The table that follows gathers 6 crystals of space group P4/nmm that contain silicon together with their density, density of states near the Fermi level and lattice parameter c. The values are not measured but calculated, with PBE+D3(BJ) as implemented in VASP.

```
crystal,density (g/cm³),DOS within 0.2 eV of the Fermi level (states/eV per atom),c (Å)
SiSnTe,6.3,0.4,10.402
HfSiTe,8.9,0.2,9.357
NaAlSi,2.2,0.1,7.198
MgAlSi,2.5,0.4,6.706
AlAgSi,5.4,0.3,6.655
LiAlSi,2.0,0.2,6.503
```

There is a tendency, though not a strict one, for the lattice parameter c to increase with the density. A counterexample: AlAgSi (density 5.4 g/cm³, lattice parameter c 6.655 Å) and NaAlSi (density 2.2 g/cm³, lattice parameter c 7.198 Å). The density of AlAgSi is higher, yet its lattice parameter c is smaller. The lattice parameter c ranges from 6.503 Å for LiAlSi to 10.402 Å for SiSnTe.